Screening of crystals that contain mercury: density and volume per atom

Calculations with r2SCAN+D3(BJ) in GPAW provided the density and volume per atom of 13 crystals that contain mercury, which are presented in the following table. It should be added that the mean atomic mass follows from the formula alone and is not an outcome of the calculations.

| crystal | density (g/cm³) | volume per atom (Å³) | mean atomic mass (u) |
|---|---|---|---|
| HgI (zinc blende) | 5.864 | 46.367 | 163.75 |
| HgPbTe2 (P3m1) | 7.216 | 38.144 | 165.75 |
| HgI (rock salt) | 8.153 | 33.350 | 163.75 |
| SrHg (CsCl type) | 7.767 | 30.809 | 144.11 |
| CdHgTeS (P3m1) | 6.584 | 29.803 | 118.16 |
| Cd2HgSe3 (P3m1) | 6.405 | 28.619 | 110.39 |
| HgSe (P3_221) | 8.894 | 26.098 | 139.78 |
| HgCl (CsCl type) | 8.545 | 22.936 | 118.02 |
| Zn2HgS3 (P3m1) | 5.583 | 21.194 | 71.25 |
| ZnHg (WC type) | 11.503 | 19.198 | 132.99 |
| HgF (wurtzite) | 10.573 | 17.244 | 109.79 |
| HgO (Pnma) | 11.149 | 16.129 | 108.29 |
| HgO (rock salt) | 12.566 | 14.311 | 108.29 |

A positive relation between mean atomic mass and volume per atom is apparent. Crystals whose mean atomic mass is higher generally have a larger volume per atom, though not in every case. ZnHg and Cd2HgSe3 go against this tendency. ZnHg has the higher mean atomic mass of the two (132.99 u against 110.39 u). Yet its volume per atom is smaller: 19.198 Å³ against 28.619 Å³. The volume per atom ranges from 14.311 Å³ for HgO (rock salt) to 46.367 Å³ for HgI (zinc blende). With mean atomic mass values of 110.39 u and 108.29 u, Cd2HgSe3 and HgO (rock salt) are almost indistinguishable in this respect, whereas their volume per atom values, 28.619 Å³ and 14.311 Å³, are clearly distinct.